Below are the minimum optical phonon frequency, mean nearest-neighbour distance and formation energy of 9 crystals that contain indium. All values were calculated with PBE using CP2K.

```
crystal            min. optical phonon at Γ (cm⁻¹)  mean nearest-neighbour distance (Å)  formation energy (eV/atom)
Sc3InC (Pm-3m)                               135.3                               2.4632                      -0.717
AlGaIn2O6 (P-6m2)                             86.1                               1.9889                      -1.925
YAlIn2N4 (P3m1)                               60.0                               2.0914                      -0.594
Ca4InBi (P4mm)                                54.0                               3.2644                      -0.519
AlInCu2O4 (P-3m1)                             52.2                               1.9321                      -1.451
AlInTe2 (R-3m)                                49.4                               2.9915                      -0.309
InCuTe2 (C2/m)                                45.0                               2.8858                      -0.133
GaIn2Sb3 (P3m1)                               32.2                               2.7927                      -0.132
Al2In3Sb4N (R3m)                            -203.8                               2.6061                       0.138
```

Of all entries, Sc3InC has the highest minimum optical phonon frequency, at 135.3 cm⁻¹, and Al2In3Sb4N the lowest, at -203.8 cm⁻¹. Crystals with a higher minimum optical phonon frequency mostly have a lower formation energy. One exception is YAlIn2N4: its minimum optical phonon frequency is higher than that of AlInCu2O4 (60.0 cm⁻¹ against 52.2 cm⁻¹), yet its formation energy is higher (-0.594 eV/atom against -1.451 eV/atom). Negative entries in the frequency table below should be read as imaginary frequencies. Where they occur, the structure is not stable in this form.